# Worked example: densities of states near the Fermi level of crystals that contain indium

The table holds calculated densities of states near the Fermi level for 10 crystals that contain indium. The method was PBEsol, and the program was FLEUR. The structures used here come from an earlier relaxation with r2SCAN. Unlike the other values, the mean atomic mass follows directly from the formula.

```
crystal            mean atomic mass (u)  DOS within 0.2 eV of the Fermi level (states/eV per atom)
In4C3 (R-3m)                         71                                                       0.05
GaInBi2 (P3m1)                      151                                                       0.10
In3Ni2 (P-3m1)                       92                                                       0.36
In2Au2Pd (P-3m1)                    146                                                       0.37
Nb2InC (P6_3/mmc)                    78                                                       0.46
In3AsP2 (P-3m1)                      80                                                       0.48
InNiAu2 (P4/mmm)                    142                                                       0.56
In2Ni3Au (P6/mmm)                   100                                                       0.82
InNi6Sn (P-6m2)                      73                                                       1.07
Nb3In (Pm-3n)                        98                                                       1.61
```

The density of states near the Fermi level ranges from 0.05 states/eV per atom for In4C3 to 1.61 states/eV per atom for Nb3In. Compare the density of states near the Fermi level with the mean atomic mass. No clear pattern appears.